Effective electron mass and band gap of crystals that contain oxygen

The effective electron mass and band gap reported here for 8 crystals that contain oxygen are calculated values. I obtained them with PBE+D3(BJ), as implemented in SIESTA, and list them in the table.

<table>
<tr><th>crystal</th><th>structure</th><th>electron mass (mₑ)</th><th>band gap (eV)</th></tr>
<tr><td>In2Si2O7</td><td>C2/m</td><td>0.34</td><td>2.6</td></tr>
<tr><td>Ag2CO3</td><td>P6_3/mmc</td><td>0.50</td><td>0.8</td></tr>
<tr><td>MgZnO2</td><td>P-4m2</td><td>0.26</td><td>2.0</td></tr>
<tr><td>MgSnO2</td><td>P2_1/m</td><td>0.66</td><td>1.7</td></tr>
<tr><td>Mg2Zn2Cd2S5O</td><td>Cm</td><td>0.20</td><td>1.4</td></tr>
<tr><td>AlAgO2</td><td>P6_3/mmc</td><td>0.47</td><td>1.5</td></tr>
<tr><td>Cs4Ag3AuO4</td><td>Fmm2</td><td>0.46</td><td>1.5</td></tr>
<tr><td>Ga3InO6</td><td>Cm</td><td>0.20</td><td>1.5</td></tr>
</table>

I find the largest band gap for In2Si2O7 (2.6 eV) and the smallest band gap for Ag2CO3 (0.8 eV). The band gap and the effective electron mass show no consistent relation across these crystals. Of the crystals in the table, 3 contain silver. Their band gap averages 1.3 eV, against 1.8 eV for all others.